Calculated values of ionisation energy, minimum direct gap, electron affinity and surface energy for films that contain magnesium

For 7 films that contain magnesium, the ionisation energy, minimum direct gap, electron affinity and surface energy were calculated with PW91 using SIESTA. The results are tabulated below.

| crystal | crystal structure | film | ionisation energy (eV) | minimum direct gap (eV) | electron affinity (eV) | surface energy (J/m²) |
|---|---|---|---|---|---|---|
| Mg2ZnO3(001) | Immm | 13.6 Å | 4.1 | 1.5 | 2.63 | 2.2 |
| MgZnO2(11-20) | R-3m | 6.0 Å | 4.6 | 1.1 | 3.53 | 1.9 |
| MgO(001) | rock salt | 10.5 Å | 5.1 | 3.8 | 1.31 | 1.0 |
| CaMg2Bi2(0001) | P-3m1 | 7.6 Å | 3.5 | 0.6 | 2.97 | 0.6 |
| MgSe(11-20) | wurtzite | 4.2 Å | 6.4 | 3.4 | 3.19 | 0.4 |
| MgTe(11-20) | wurtzite | 6.8 Å | 5.8 | 2.8 | 3.00 | 0.3 |
| MgZnTe2(100) | Pmn2_1 | 4.5 Å | 5.8 | 3.1 | 2.73 | 0.3 |

In general, the surface energy was lower where the ionisation energy was higher. An exception appeared between MgZnO2(11-20) and CaMg2Bi2(0001). The ionisation energy was 4.6 eV for MgZnO2(11-20) and 3.5 eV for CaMg2Bi2(0001), but the surface energy was 1.9 J/m² and 0.6 J/m², so the surface energy of MgZnO2(11-20) was higher. The mean surface energy was 1.7 J/m² for the 3 crystals that contain oxygen and 0.4 J/m² for all other entries.